## Maximum instantaneous d-shell moment and maximum lasting d-shell moment for a set of crystals of space group P6/mmm

The values below are calculated, not measured. They give the maximum instantaneous d-shell moment and maximum lasting d-shell moment of 10 crystals of space group P6/mmm, from PBEsol+DMFT runs in w2dynamics 1.1.5 on the bands of Quantum ESPRESSO 7.5. We did not relax the structures again. They had been relaxed with r2SCAN before. The calculations assume a paramagnet at 600 K.

| crystal | max. instantaneous moment of a d shell (μB) | max. lasting moment of a d shell (μB) |
|---|---|---|
| InNi3Sn2 | 1.0 | 0.036 |
| Ni3Sn2Sb | 1.0 | 0.054 |
| In2Ni3Sb | 1.0 | 0.073 |
| NbAu2 | 1.8 | 0.082 |
| VB2 | 1.8 | 0.130 |
| NbMoB4 | 1.7 | 0.142 |
| Ti4Al3 | 1.7 | 0.160 |
| GaRu3Ge2 | 1.5 | 0.277 |
| FeSb | 2.2 | 1.579 |
| InFe | 2.4 | 1.999 |

In most cases, a crystal with a larger maximum instantaneous d-shell moment also has a larger maximum lasting d-shell moment. This is a tendency, not a law. GaRu3Ge2 and NbAu2 are a counterexample. With 1.8 μB against 1.5 μB, NbAu2 has the larger maximum instantaneous d-shell moment. But its maximum lasting d-shell moment is smaller: 0.082 μB, against 0.277 μB for GaRu3Ge2. Of the crystals here, 3 contain nickel. For them the mean maximum instantaneous d-shell moment is 1.0 μB, against 1.9 μB for the others.